**Crystals that contain niobium: Young's modulus and density**

The table lists the Young's modulus and density of 9 crystals that contain niobium. All values were calculated with PET-OMAD-S in UPET 0.3.1.

| crystal | structure | Young's modulus (GPa) | density (g/cm³) |
|---|---|---|---|
| Ta5NbC6 | P-3m1 | 391.25 | 13.5 |
| Ta3NbC4 | C2/m | 390.30 | 12.9 |
| TaNbN2 | Amm2 | 484.04 | 11.8 |
| TaNbC | P3m1 | 234.16 | 11.5 |
| Ta2Nb2BC | P-3m1 | 212.90 | 11.2 |
| NbAg3 | Fm-3m | 86.79 | 10.3 |
| NbC | rock salt | 343.73 | 7.9 |
| TiNbC | R3m | 140.57 | 6.3 |
| NbVSi | P3m1 | 92.34 | 6.1 |

Of all crystals listed, Ta5NbC6 has the highest density (13.5 g/cm³). NbVSi has the lowest density (6.1 g/cm³). The Young's modulus generally increases with the density. This holds for most, though not necessarily all, of the crystals. Compare Ta2Nb2BC with NbC. The density is 11.2 g/cm³ for Ta2Nb2BC and 7.9 g/cm³ for NbC. The Young's modulus, however, is 212.90 GPa for Ta2Nb2BC and 343.73 GPa for NbC, so that of Ta2Nb2BC is lower. Of the crystals listed, 5 contain tantalum. These have a mean density of 12.2 g/cm³, compared with 7.7 g/cm³ for the remainder.